This table contains 17 films that contain indium and their density of states near the Fermi level and work function, each calculated with HSE06 in the unnamed plane-wave code. Prior to these calculations, the structures were relaxed with r2SCAN.

```
crystal,crystal structure,film,DOS within 0.2 eV of the Fermi level (states/eV per atom),work function (eV)
InPt3(111),Cu3Au type,11.5 Å,0.53,4.852
InBiS2(100),P2_1/m,12.5 Å,0.10,4.551
Nb8In(110),I4/mmm,20.8 Å,0.85,4.541
InNi3(0001),P6_3/mmc,6.2 Å,0.24,4.473
In3SbTe2(100),Immm,6.5 Å,0.48,4.358
In2Ir(110),antifluorite,4.5 Å,0.49,4.242
Hf2In5(100),P4/mbm,5.1 Å,0.49,4.214
ScInPdPt(110),F-43m,6.9 Å,0.39,4.209
Ti3In3Ir2(10-10),P-62m,19.0 Å,0.34,4.183
ScInCu(11-20),P6_3/mmc,4.5 Å,0.62,4.072
InSnBi(100),I4mm,3.6 Å,0.46,4.028
In2Ag(100),I4/mcm,13.6 Å,0.39,4.015
Sc6In2O(111),Fm-3m,15.4 Å,0.88,3.902
Ti2In5(100),P4/mbm,14.9 Å,0.60,3.900
Zr3AlIn2(110),P4/mmm,6.5 Å,0.80,3.898
V2In(100),I4/mmm,4.7 Å,0.51,3.533
La4InTe3(100),I4/mmm,9.6 Å,0.37,3.069
```

- Of the crystals listed, Sc6In2O(111) has the highest density of states near the Fermi level (0.88 states/eV per atom) and InBiS2(100) the lowest density of states near the Fermi level (0.10 states/eV per atom).
- Within this set, the density of states near the Fermi level does not follow the work function in any clear way.
- Although InBiS2(100) and Nb8In(110) differ little in work function, with 4.551 eV and 4.541 eV, the density of states near the Fermi level is 0.10 states/eV per atom for InBiS2(100) and 0.85 states/eV per atom for Nb8In(110).